Using SIESTA 5.4.2 at the AM05 level, we obtain the transverse speed of sound, minimum direct gap, longitudinal speed of sound and Poisson's ratio of 7 crystals of space group R-3m, listed in the table.

| crystal | transverse speed of sound (km/s) | minimum direct gap (eV) | longitudinal speed of sound (km/s) | Poisson's ratio |
|---|---|---|---|---|
| ScAlN2 | 6.26 | 2.5 | 10.289 | 0.206 |
| YAlN2 | 4.52 | 2.0 | 8.024 | 0.267 |
| ScGaN2 | 4.44 | 2.8 | 7.972 | 0.275 |
| GaCuO2 | 3.10 | 1.6 | 6.233 | 0.336 |
| InCuO2 | 2.23 | 0.6 | 5.187 | 0.387 |
| Cu3AgO2 | 1.12 | 0.8 | 3.958 | 0.457 |
| AgAu3O2 | 0.92 | 1.0 | 2.929 | 0.446 |

The table shows a tendency for the minimum direct gap to decrease as the Poisson's ratio increases. A case that does not fit is the comparison of ScGaN2 (Poisson's ratio 0.275, minimum direct gap 2.8 eV) with ScAlN2 (Poisson's ratio 0.206, minimum direct gap 2.5 eV), where the higher Poisson's ratio is accompanied by a larger minimum direct gap. ScGaN2 has the largest minimum direct gap in the table (2.8 eV), and InCuO2 has the smallest minimum direct gap (0.6 eV).